Quantum ESPRESSO 7.5 was used with PBEsol to calculate the mean nearest-neighbour distance, density and net spin moment per atom of 7 crystals that contain manganese. The table gives the results. The mean atomic mass comes from the formula alone. No calculation is needed for it.

```
crystal    structure  mean nearest-neighbour distance (Å)  density (g/cm³)  mean atomic mass (u)  net moment per atom (μB)
MnFeNiO4        Imma                                 1.91             5.62                  33.4                     0.143
MnCr2O4       spinel                                 1.98             5.09                  31.8                     0.143
Rb2MnF6        Fm-3m                                 2.08             3.71                  37.8                     0.333
Ca2Mn3O8        C2/m                                 1.93             4.20                  28.7                     0.692
MnNi2Sb       P4/mmm                                 2.55             8.88                  73.5                     0.978
Mn3Zn4Cu        Cmmm                                 2.56             8.05                  61.2                     1.050
Mn3Fe3Ge2      P-6m2                                 2.47             8.67                  59.7                     1.275
```

MnFeNiO4 and Ca2Mn3O8 have nearly the same mean nearest-neighbour distance, 1.91 Å and 1.93 Å. Their net spin moment per atom differs clearly, 0.143 μB against 0.692 μB. Where the mean nearest-neighbour distance is larger, the net spin moment per atom is mostly larger too. MnCr2O4 is an exception. Its mean nearest-neighbour distance is larger than that of Ca2Mn3O8, 1.98 Å against 1.93 Å. Yet its net spin moment per atom is smaller, 0.143 μB against 0.692 μB.